Properties of point defects in crystals that contain titanium: defect formation energy and density of states near the Fermi level

In the following table, 15 point defects in crystals that contain titanium are compared by their defect formation energy and density of states near the Fermi level, as calculated with PBEsol in Quantum ESPRESSO 7.5.

```
crystal	crystal structure	defect	defect formation energy (eV)	DOS within 0.4 eV of the Fermi level (states/eV per atom)
TiNbC2	R-3m	C vacancy, cell of 27 atoms	0.32	0.284
LiTi2O4	spinel	Li vacancy, cell of 27 atoms	2.35	0.287
HfTiN2	P-6m2	B interstitial, cell of 37 atoms	4.45	0.306
Hf2Ti2CN3	R3m	Hf-on-Ti antisite (next to 6 N), cell of 32 atoms	-0.06	0.313
NaTi2O4	spinel	N interstitial, cell of 29 atoms	2.44	0.319
TiN	NiAs type	Ti vacancy, cell of 47 atoms	1.07	0.355
TiVO4	P-42_1m	V-on-Ti antisite, cell of 24 atoms	1.92	0.387
Ti3InN4	Pm-3m	Ti-on-In antisite, cell of 32 atoms	-6.40	0.389
TiWCS	P-6m2	S vacancy (next to 6 W), cell of 31 atoms	0.89	0.391
TiAl4Ni	Amm2	Al-on-Ni antisite, cell of 36 atoms	0.74	0.429
TiPd2WSi4	P4/mmm	W vacancy, cell of 31 atoms	0.82	0.468
Ti6SeS5	P-6m2	N interstitial, cell of 37 atoms	1.23	0.585
TiNbC	P3m1	N interstitial, cell of 28 atoms	-4.00	0.613
Ti3Zn3N	Fd-3m	Ti vacancy, cell of 27 atoms	3.46	0.670
Ti3Au	Pm-3n	Au vacancy, cell of 31 atoms	4.50	1.179
```

Knowing the defect formation energy of a crystal in this table gives little indication of its density of states near the Fermi level.